The table holds 6 crystals of space group P6_3mc. It lists their density and volume per atom. UPET was used to compute these with PET-OMat-S. The mean atomic mass is a property of the formula. The calculations do not produce it.

| crystal | density (g/cm³) | mean atomic mass (u) | volume per atom (Å³) |
|---|---|---|---|
| ZnCdTe2 | 5.465 | 108 | 32.89 |
| ZrSiO4 | 2.135 | 31 | 23.76 |
| AlGa2As3 | 4.566 | 65 | 23.71 |
| AlGa2P3 | 3.435 | 43 | 20.89 |
| AlGa2N3 | 5.072 | 35 | 11.37 |
| LiCoO2 | 4.950 | 24 | 8.21 |

ZnCdTe2 has the largest volume per atom in the table, at 32.89 Å³. LiCoO2 has the smallest, at 8.21 Å³. The mean atomic mass mostly grows with the volume per atom. A few crystals may break this pattern. Compare ZrSiO4 with AlGa2P3. The volume per atom is larger for ZrSiO4, at 23.76 Å³ against 20.89 Å³. The mean atomic mass of ZrSiO4, 31 u, is nevertheless lower than that of AlGa2P3, 43 u. Only one element differs along AlGa2N3 11.37 Å³, AlGa2P3 20.89 Å³, AlGa2As3 23.71 Å³. It moves down the periodic table within its group. The volume per atom goes up each time.